The following table summarizes the mean nearest-neighbour distance, energy above the bulk and layer spacing of 8 sheets that contain sulfur, as calculated with the chgnet package at the CHGNet 0.3.0+D3(BJ) level.

```
crystal      form  mean nearest-neighbour distance (Å)  energy above the bulk (J/m²)  layer spacing (Å)
ZrS3     2 layers                                 2.35                          0.45              8.682
Al2SeS   3 layers                                 2.38                          0.60              7.842
W2Se3S   2 layers                                 2.47                          0.54              6.352
WSeS     2 layers                                 2.46                          0.56              6.224
HfSeS    3 layers                                 2.57                          0.46              5.978
ZrHfS4   2 layers                                 2.54                          0.37              5.944
GeSeS    3 layers                                 2.47                          0.42              5.919
SnSeS    4 layers                                 2.63                          0.42              5.840
```

Crystals with a higher energy above the bulk tend to have a larger layer spacing as well. An exception is found for WSeS and ZrS3. The energy above the bulk of WSeS is higher (0.56 J/m² against 0.45 J/m²), yet its layer spacing is smaller (6.224 Å against 8.682 Å).